Volume per atom and lattice parameter c of crystals of space group P4/nmm that contain nitrogen

For 10 crystals of space group P4/nmm that contain nitrogen, the table gives the volume per atom and lattice parameter c. These values come from calculations with r2SCAN, carried out in GPAW.

```
crystal  volume per atom (Å³)   c (Å)
ZrWN                   14.454  9.5847
TiPbN2                 14.377  7.6061
NbMoN                  12.403  7.8103
YAlN2                  11.983  8.6715
TiWN                   11.957  7.8187
RuWN                   11.524  8.7003
NbCrN                  11.090  7.3650
Nb2CN                  10.970  8.9272
ScAlN2                  9.996  8.4313
TiAlN2                  8.973  8.3986
```

The volume per atom spans from 8.973 Å³ for TiAlN2 up to 14.454 Å³ for ZrWN. In this set, the volume per atom does not follow the lattice parameter c in any recognisable way. The mean volume per atom is 10.317 Å³ for the 3 crystals that contain aluminium and 12.396 Å³ for all the others.